### Calculated surface energy, density of states near the Fermi level and work function of films that contain phosphorus

Below are 7 films that contain phosphorus. Their surface energy, density of states near the Fermi level and work function come from calculations with PBE in SIESTA 5.4.2.

```
crystal         crystal structure    film  surface energy (J/m²)  DOS within 0.2 eV of the Fermi level (states/eV per atom)  work function (eV)
NbVP2(010)                   Imm2   8.2 Å                   2.70                                                       0.82               4.428
CoWP(001)                    Pnma  10.1 Å                   2.57                                                       0.66               4.050
MoPH(11-20)                 P-6m2   4.5 Å                   1.62                                                       0.39               4.263
Ca2P(11-20)                  R-3m  14.6 Å                   0.69                                                       0.46               2.573
AlIn2P3(10-10)              P-3m1  13.2 Å                   0.55                                                       0.27               4.340
Sr2SnBiP2(110)               P4mm   9.4 Å                   0.41                                                       0.41               3.444
Cs2ZrAsP(100)                Immm   7.8 Å                   0.31                                                       1.05               2.326
```

In most cases, a larger work function goes with a higher surface energy. There may be exceptions. AlIn2P3(10-10) does not fit the trend when compared with CoWP(001). It has the larger work function of the two (4.340 eV and 4.050 eV). However, its surface energy is lower (0.55 J/m² and 2.57 J/m²).